Elastic constant C11, elastic constant C12 and maximum zone-centre phonon frequency without LO shift computed for crystals of space group P-43m

The table lists the elastic constant C11, elastic constant C12 and maximum zone-centre phonon frequency without LO shift of 11 crystals of space group P-43m, as calculated with GFN1-xTB in tblite.

```
crystal,C11 (GPa),C12 (GPa),"max. phonon at Γ, no LO shift (cm⁻¹)"
SiC7,677,251.31,1225.2
Si3C5,416,170.28,826.6
Si3SnC4,298,138.23,726.7
Ti3SiC4,221,148.66,737.8
GaB3P4,210,80.55,647.7
Ti4GeC3,131,95.30,583.3
Ge7C,125,63.19,310.6
Si3Ge4Sn,107,58.51,333.7
Al4As3P,94,55.45,386.2
Ga3AlAs4,75,35.08,314.1
Ag3AuCl4,48,40.91,230.6
```

Where the elastic constant C12 is higher, the elastic constant C11 is usually higher too. Ti3SiC4 does not follow this tendency. Compared with Si3SnC4, it has the higher elastic constant C12 (148.66 GPa against 138.23 GPa), but the lower elastic constant C11 (221 GPa against 298 GPa). An elastic constant C12 of 251.31 GPa is calculated for SiC7, the highest value in the table. The lowest, 35.08 GPa, belongs to Ga3AlAs4.